Computed effective electron mass, mean nearest-neighbour distance and minimum direct gap for single layers

Listed below are the effective electron mass, mean nearest-neighbour distance and minimum direct gap of 7 single layers, as calculated with rSCAN in VASP 6.6.1.

```
crystal	electron mass (mₑ)	mean nearest-neighbour distance (Å)	minimum direct gap (eV)
InBiTe2Se	0.271	2.96	1.180
BiSb3Te3Se3	0.124	2.89	1.073
In3BiTe3Se3	0.529	2.78	0.840
Sc3BiTe3Se3	0.867	2.75	1.504
CuI	0.346	2.65	2.593
CuBr	0.412	2.50	2.012
CuCl	0.503	2.38	1.960
```

The largest mean nearest-neighbour distance in the table is found for InBiTe2Se (2.96 Å), and the smallest mean nearest-neighbour distance for CuCl (2.38 Å). Across the table, a larger minimum direct gap mostly coincides with a smaller mean nearest-neighbour distance.

The tendency does not hold for InBiTe2Se and In3BiTe3Se3. With a minimum direct gap of 1.180 eV, InBiTe2Se exceeds In3BiTe3Se3 (0.840 eV), but its mean nearest-neighbour distance, 2.96 Å, is larger than that of In3BiTe3Se3, 2.78 Å. Likewise, the minimum direct gap of CuI is larger than that of CuCl (2.593 eV compared with 1.960 eV), whereas its mean nearest-neighbour distance is larger (2.65 Å against 2.38 Å).